### Crystals of two elements: calculated density and volume per atom

The table gives the density and volume per atom calculated for 17 crystals of two elements. The calculations were performed with VASP at the r2SCAN+D3(BJ) level. Unlike the other columns, the mean atomic mass is determined by the composition alone and was not calculated.

```
crystal  structure  mean atomic mass (u)  density (g/cm³)  volume per atom (Å³)
GdCd     CsCl type                   135             8.64                 25.92
Ta2N     CdI2 type                   125            15.69                 13.26
BiC      rock salt                   110            11.15                 16.46
In3As    ReO3 type                   105             3.78                 46.02
BaCu     rock salt                   100             4.74                 35.20
InSe     rock salt                    97             6.50                 24.76
MoSe2     P6_3/mmc                    85             6.86                 20.48
MnAs     CsCl type                    65             6.61                 16.31
MoS2      P6_3/mmc                    53             4.95                 17.89
CuO      CsCl type                    40             7.63                  8.66
NaCr     CsCl type                    37             2.59                 24.07
TiO      NiAs type                    32             5.58                  9.51
SiF           R-3m                    24             3.41                 11.45
AlN       P6_3/mmc                    20             3.55                  9.59
SiC       wurtzite                    20             3.26                 10.22
CF4             P1                    18             2.01                 14.56
MgB2        P6/mmm                    15             2.72                  9.36
```

The smallest volume per atom is obtained for CuO, with 8.66 Å³, and the largest for In3As, with 46.02 Å³. A higher mean atomic mass is generally accompanied by a larger volume per atom, although the trend is not strict. A deviation is observed for Ta2N compared with NaCr. Its mean atomic mass is higher (125 u against 37 u), but its volume per atom (13.26 Å³) is smaller than that of NaCr (24.07 Å³).